Point defects in crystals that contain gallium: computed gap between filled and empty levels and maximum atomic spin moment

For 7 point defects in crystals that contain gallium, the gap between filled and empty levels and maximum atomic spin moment given here come from r2SCAN calculations run in GPAW. Before these calculations, all structures had been relaxed with PBE.

| crystal | crystal structure | defect | gap between filled and empty levels (eV) | max. spin moment of an atom (μB) |
|---|---|---|---|---|
| GaAlP2 | R3m | Ga vacancy, cell of 27 atoms | 0.203 | 0.232 |
| VGaC2 | R3m | C vacancy (next to 1 Ga and 3 V), cell of 27 atoms | 0.150 | 0.500 |
| Al2Ga2As3P | Cm | Ga-on-As antisite (site 3 of 3), cell of 32 atoms | 0.142 | 0.261 |
| Ga2CdSe4 | I-4 | Bi-doped, cell of 35 atoms | 0.065 | 0.209 |
| GaP | zinc blende | P vacancy, cell of 31 atoms | 0.000 | 0.064 |
| Al2GaAs2P | P3m1 | As vacancy (next to 3 Al and 1 Ga), +1.5% biaxial strain in the (0001) plane, cell of 23 atoms | 0.000 | 0.071 |
| GaBP2 | R3m | Cu interstitial, +1% biaxial strain in the (0001) plane, cell of 29 atoms | 0.000 | 0.054 |

The C vacancy in VGaC2 has the largest maximum atomic spin moment in the table (0.500 μB), and the Cu interstitial in GaBP2 has the smallest maximum atomic spin moment (0.054 μB). A larger maximum atomic spin moment generally goes with a larger gap between filled and empty levels across these crystals. Compare the C vacancy in VGaC2 with the Ga vacancy in GaAlP2: the maximum atomic spin moment is 0.500 μB against 0.232 μB, while the gap between filled and empty levels is 0.150 eV against 0.203 eV, so the gap between filled and empty levels of the C vacancy in VGaC2 is smaller despite its larger maximum atomic spin moment.